Table of density of states near the Fermi level and volume per atom: crystals of space group P6_3/mmc

This table holds density of states near the Fermi level and volume per atom of 14 crystals of space group P6_3/mmc. Each value is an AM05 result from VASP 6.6.1.

| crystal | DOS within 0.2 eV of the Fermi level (states/eV per atom) | volume per atom (Å³) |
|---|---|---|
| Nb2PC | 0.32 | 13.40 |
| Pd | 2.18 | 14.50 |
| Sn | 0.04 | 35.27 |
| Ti2Zn | 1.69 | 15.57 |
| Ni2Si | 0.56 | 10.56 |
| Ti2Sn | 0.61 | 17.70 |
| VCuO2 | 0.54 | 9.93 |
| SiGe2 | 0.40 | 17.03 |
| Ti2Al | 1.13 | 16.09 |
| Ru2Si | 1.31 | 12.92 |
| Ti2AlN | 0.46 | 12.86 |
| Nb2GaC | 0.43 | 14.25 |
| Pt2Si | 0.42 | 14.43 |
| Mo2GeC | 0.55 | 12.97 |

In this table, volume per atom and density of states near the Fermi level show no clear relation.